# Crystals that contain tantalum: volume per atom and density of states near the Fermi level

For 15 crystals that contain tantalum I give here the volume per atom and density of states near the Fermi level. The values come from my own calculations with HISS, run in the unnamed plane-wave code. The column of mean atomic mass needs no calculation, since the formula fixes it.

| crystal | structure | volume per atom (Å³) | DOS within 0.2 eV of the Fermi level (states/eV per atom) | mean atomic mass (u) |
|---|---|---|---|---|
| Ta2Se5 | Cmmm | 28.590 | 0.316 | 108 |
| Ta2S5 | Cmmm | 24.731 | 0.155 | 75 |
| TaNb6 | I4/mmm | 17.877 | 1.126 | 105 |
| ZrTaSi | Fmmm | 17.230 | 0.422 | 100 |
| TaNbW2 | Heusler | 16.598 | 0.689 | 160 |
| TaPd | CsCl type | 16.475 | 1.170 | 144 |
| Ta2V | I4/mmm | 16.472 | 1.100 | 138 |
| TaPd | R-3m | 16.288 | 0.729 | 144 |
| TaPd | P4/nmm | 16.245 | 0.330 | 144 |
| TiTaSi | P-62m | 15.399 | 0.369 | 86 |
| TaMoSi | Fmmm | 14.954 | 0.544 | 102 |
| TaAlNi2 | Heusler | 12.921 | 0.325 | 81 |
| TaAl2N3O | Immm | 11.769 | 0.037 | 42 |
| HfTaCN | R3m | 11.265 | 0.232 | 96 |
| TaNbCN | R3m | 10.777 | 0.204 | 75 |

I find the highest density of states near the Fermi level for TaPd (CsCl type) and the lowest for TaAl2N3O, at 1.170 states/eV per atom and 0.037 states/eV per atom respectively. A higher density of states near the Fermi level mostly goes with a higher mean atomic mass in this table. The mean atomic mass of TaNb6 is lower than that of TaPd (P4/nmm) (105 u against 144 u), even though TaNb6 has the higher density of states near the Fermi level (1.126 states/eV per atom against 0.330 states/eV per atom). With densities of states near the Fermi level of 0.330 states/eV per atom and 0.325 states/eV per atom, TaPd (P4/nmm) and TaAlNi2 are almost alike in this respect. Their mean atomic masses, 144 u and 81 u, are not. The 3 crystals that contain nitrogen have a mean density of states near the Fermi level of 0.158 states/eV per atom. The others average 0.606 states/eV per atom.